Crystals that contain selenium: Young's modulus, volume per atom and density

The Young's modulus, volume per atom and density of 10 crystals that contain selenium are shown below. They were computed with UPET at the PET-OMAD-S level.

```
crystal,structure,Young's modulus (GPa),volume per atom (Å³),density (g/cm³)
Sn2Pb6TeSe7,Pm,57,28.54,7.857
GaTlTeSe,Fmmm,32,27.59,7.231
La2SeS,P4/mmm,52,25.78,6.261
Cd2HgSeS2,P3m1,42,26.02,6.046
Cd8Te6SeS,F-43m,34,32.17,5.730
ZnSe2C2,Pc,100,15.10,5.441
Cd4TeSeS2,Amm2,41,27.78,5.383
Be3Cd3Se5S,P3m1,63,21.69,5.048
TiSn3Se4S4,Cm,56,23.71,4.949
Y2MgSe4,spinel,50,27.42,4.481
```

The table shows a tendency. The higher the Young's modulus, the smaller the volume per atom, in most cases. Compare Sn2Pb6TeSe7 and Cd2HgSeS2. The Young's modulus is 57 GPa for Sn2Pb6TeSe7 and 42 GPa for Cd2HgSeS2. The volume per atom is 28.54 Å³ for Sn2Pb6TeSe7 and 26.02 Å³ for Cd2HgSeS2. So Sn2Pb6TeSe7 has the higher Young's modulus but the larger volume per atom. The lowest Young's modulus is found for GaTlTeSe, with 32 GPa. The highest is found for ZnSe2C2, with 100 GPa. The 4 crystals that contain tellurium have a mean Young's modulus of 41 GPa. The others have a mean of 60 GPa.